### Effective electron mass, effective hole mass and minimum direct gap of crystals that contain tellurium

The effective electron mass, effective hole mass and minimum direct gap shown here for 6 crystals that contain tellurium were not measured but calculated, with LAK as implemented in VASP. These calculations were performed on structures relaxed in advance with PBE+D3(BJ). The mean atomic mass required no calculation of the crystal and was obtained from the formula alone.

```json
[
  {"crystal": "MoTeSe (P6_3mc)", "electron mass (mₑ)": 0.49, "hole mass (mₑ)": 1.0, "minimum direct gap (eV)": 1.445, "mean atomic mass (u)": 100.8},
  {"crystal": "Y4TeSeO4 (C2/m)", "electron mass (mₑ)": 2.40, "hole mass (mₑ)": 0.5, "minimum direct gap (eV)": 2.121, "mean atomic mass (u)": 62.6},
  {"crystal": "GaIn3TeSe3 (P3m1)", "electron mass (mₑ)": 0.12, "hole mass (mₑ)": 0.4, "minimum direct gap (eV)": 0.765, "mean atomic mass (u)": 97.3},
  {"crystal": "In4TeSeS2 (P3m1)", "electron mass (mₑ)": 0.14, "hole mass (mₑ)": 0.4, "minimum direct gap (eV)": 0.873, "mean atomic mass (u)": 91.2},
  {"crystal": "Al4TeSeS2 (P3m1)", "electron mass (mₑ)": 0.83, "hole mass (mₑ)": 0.3, "minimum direct gap (eV)": 2.052, "mean atomic mass (u)": 47.3},
  {"crystal": "GaIn3TeSe3 (Cm)", "electron mass (mₑ)": 0.14, "hole mass (mₑ)": 0.2, "minimum direct gap (eV)": 0.999, "mean atomic mass (u)": 97.3}
]
```

On the whole, the effective electron mass increased with the minimum direct gap, so that crystals with a larger minimum direct gap mostly had a larger effective electron mass. Among the crystals in the table, 3 contain indium. Their mean effective electron mass was 0.13 mₑ, while that of the others was 1.24 mₑ.